Elastic constant C44, transverse speed of sound and elastic constant C11 of crystals of three elements

We calculated the elastic constant C44, transverse speed of sound and elastic constant C11 of 11 crystals of three elements with MACE-MPA-0+D3(BJ). The calculations were run in MACE. The results are in the table. The column with the mean atomic mass needs no calculation. The formula is enough to find it.

```
crystal	structure	mean atomic mass (u)	C44 (GPa)	transverse speed of sound (km/s)	C11 (GPa)
ScGaO3	R32	32.5	73.31	3.982	315.8
SrCa2Se3	P-3m1	67.4	41.25	2.844	94.3
Ca3SiO	Pm-3m	32.9	48.13	4.168	121.5
Zr3Si3N8	R3	33.6	59.16	3.823	251.4
SiCO4	F-43m	17.3	103.22	5.722	239.1
Mg3SeO6	R-3	24.8	76.74	4.400	254.2
ZnHgS2	R3m	82.5	17.44	1.834	95.6
Sn2TeS3	R-3m	76.9	21.47	2.041	65.5
ScGaO3	R3c	32.5	75.59	3.950	319.5
CaMg2Sb2	P-3m1	66.4	30.60	2.600	81.8
Cs2PtI6	Fm-3m	135.8	7.59	1.036	16.7
```

Crystals with a higher transverse speed of sound mostly have a lower mean atomic mass. This is a trend, not a strict rule. Compare Ca3SiO with ScGaO3 (R3c). The transverse speed of sound is higher for Ca3SiO (4.168 km/s) than for ScGaO3 (R3c) (3.950 km/s). But the mean atomic mass of Ca3SiO (32.9 u) is higher than that of ScGaO3 (R3c) (32.5 u). Of all the crystals, SiCO4 has the highest transverse speed of sound (5.722 km/s). Cs2PtI6 has the lowest transverse speed of sound (1.036 km/s). 5 crystals in the table contain oxygen. Their mean transverse speed of sound is 4.444 km/s. The other crystals have a mean transverse speed of sound of 2.363 km/s.